Table of distance to the site's neighbours and change in volume per atom for point defects in crystals that contain tin

The table lists the distance to the site's neighbours and change in volume per atom of 7 point defects in crystals that contain tin, calculated with vdW-DF3-opt2 in Quantum ESPRESSO.

\begin{tabular}{lrrrr}
\hline
crystal & crystal structure & defect & mean distance to neighbours (Å) & change in volume (\%) \\
\hline
SnS2 & I4\_1/amd & Pb-doped, cell of 24 atoms & 2.6923 & 1.4 \\
CdSnAs2 & I-42d & In-doped, cell of 32 atoms & 2.6907 & 0.8 \\
Cd2Sn2Sb3P & C2 & 25\% Bi & 3.0169 & 0.4 \\
HfPtSn2S8 & P3m1 & Se-doped, cell of 36 atoms & 2.6894 & 0.6 \\
IrSn2 & fluorite & Bi-doped, cell of 24 atoms & 2.8324 & 1.1 \\
SnO2 & rutile & 25\% Au & 2.0887 & 1.0 \\
CaSnO3 & R-3 & Pb-doped, cell of 40 atoms & 2.2053 & 1.0 \\
\hline
\end{tabular}

In this table the change in volume per atom and the distance to the site's neighbours show no clear relation. The distance to the site's neighbours is largest for Cd2Sn2Sb3P with 25% Bi, at 3.0169 Å, and smallest for SnO2 with 25% Au, at 2.0887 Å.